### Calculated formation energy, elastic constant C12, transverse speed of sound and longitudinal speed of sound of crystals of space group P3m1

The 10 crystals of space group P3m1 in the table below were calculated with MACE-MPA-0 in MACE 0.3.16, and for each we give the formation energy, elastic constant C12, transverse speed of sound and longitudinal speed of sound.

```
crystal     formation energy (eV/atom)  C12 (GPa)  transverse speed of sound (km/s)  longitudinal speed of sound (km/s)
In3NiAg                         −0.049         61                              1.71                                 3.5
MgZnSe2                         −0.981         40                              2.24                                 4.4
Fe2NiIr                          0.068        186                              2.27                                 4.8
In3AsP2                         −0.232         46                              2.30                                 4.5
Co10NiCu                         0.019        152                              3.12                                 5.9
AlNiCu2                         −0.109        109                              2.70                                 5.4
Zn2Cd2TeS3                      −0.589         34                              1.82                                 3.8
YAlAsN                          −1.113         86                              2.02                                 5.0
MnWAsP                          −0.259        103                              3.14                                 5.5
Ta3Nb5N8                        −1.092        279                              4.04                                 7.7
```

Of all the entries, Ta3Nb5N8 reaches the highest elastic constant C12 (279 GPa), while Zn2Cd2TeS3 has the lowest elastic constant C12 (34 GPa). Crystals with a higher elastic constant C12 mostly show a higher longitudinal speed of sound too, although not every pair need follow this. One exception is given by Fe2NiIr and MnWAsP: the elastic constant C12 is higher for Fe2NiIr (186 GPa) than for MnWAsP (103 GPa), while the longitudinal speed of sound is lower for Fe2NiIr (4.8 km/s) than for MnWAsP (5.5 km/s). In3NiAg and MgZnSe2 form a further exception. At 61 GPa, In3NiAg has a higher elastic constant C12 than MgZnSe2, which reaches 40 GPa. Its longitudinal speed of sound, however, is lower than that of MgZnSe2, with 3.5 km/s against 4.4 km/s.